Films that contain selenium: minimum direct gap and mean nearest-neighbour distance

Calculated minimum direct gap and mean nearest-neighbour distance for 10 films that contain selenium. Method: PBE. Code: VASP 6.6.1.

| crystal | crystal structure | film | minimum direct gap (eV) | mean nearest-neighbour distance (Å) |
|---|---|---|---|---|
| Si4SeO7(110) | – | 12 Å, Se at the surface | 2.71 | 1.826 |
| Zn4CdSeS4(11-20) | R3m | 3.9 Å | 2.62 | 2.304 |
| Zn5SeS4(11-20) | R3m | 7.8 Å | 2.27 | 2.313 |
| ZnAg2SiSe4(100) | I-4 | 6.0 Å | 1.81 | 2.357 |
| Ga4CdAs4Se(11-20) | R3m | 4.1 Å | 1.86 | 2.439 |
| Zn2CdSe3(11-20) | P3m1 | 6.2 Å | 1.70 | 2.470 |
| Cd3Se2S(110) | Cmc2_1 | 8.5 Å | 1.61 | 2.566 |
| AgSnSe2(11-20) | R-3m | 8.1 Å | 0.64 | 2.633 |
| HgSe(11-20) | wurtzite | 6.6 Å | 1.02 | 2.649 |
| SnPb2SeS2(010) | Cm | 4.3 Å | 1.59 | 2.715 |

Where the mean nearest-neighbour distance is larger, the minimum direct gap is mostly smaller. Compare SnPb2SeS2(010) and AgSnSe2(11-20). SnPb2SeS2(010) has the larger mean nearest-neighbour distance, 2.715 Å against 2.633 Å. But its minimum direct gap is larger, 1.59 eV against 0.64 eV. Minimum direct gap runs from 0.64 eV for AgSnSe2(11-20) up to 2.71 eV for Si4SeO7(110).